**Crystals of space group Cm: shear modulus and minimum optical phonon frequency**

We calculated the shear modulus and minimum optical phonon frequency of 8 crystals of space group Cm. The method was PET-MAD-S 1.6, and the program was UPET 0.3.1. Unlike the other columns, the mean atomic mass is not computed. It is fixed by the composition.

| crystal | shear modulus (GPa) | mean atomic mass (u) | min. optical phonon at Γ (cm⁻¹) |
|---|---|---|---|
| Ti3VC2N2 | 168.9 | 30.82 | 187.2 |
| AlGaS3 | 36.9 | 38.58 | 73.7 |
| Ga5BP6 | 60.9 | 45.44 | 91.3 |
| Mg2Cd3Te4S | 13.4 | 92.83 | 32.3 |
| Ga2In4Sb3As3 | 25.3 | 99.06 | 37.8 |
| GeSn2Sb | 20.1 | 107.95 | 39.0 |
| Zn3Cd5Te8 | 16.2 | 111.19 | 25.1 |
| TaNbSbAs | 79.2 | 117.63 | 88.6 |

The minimum optical phonon frequency of Ti3VC2N2 is the highest in this set, at 187.2 cm⁻¹. At the other end, Zn3Cd5Te8 has a minimum optical phonon frequency of 25.1 cm⁻¹. There is a tendency for shear modulus and minimum optical phonon frequency to move in the same direction. Crystals with a higher shear modulus mostly show a higher minimum optical phonon frequency. The trend does not hold for Ga2In4Sb3As3 and GeSn2Sb. Ga2In4Sb3As3 has a higher shear modulus than GeSn2Sb (25.3 GPa and 20.1 GPa). Its minimum optical phonon frequency of 37.8 cm⁻¹ is still lower than the 39.0 cm⁻¹ of GeSn2Sb.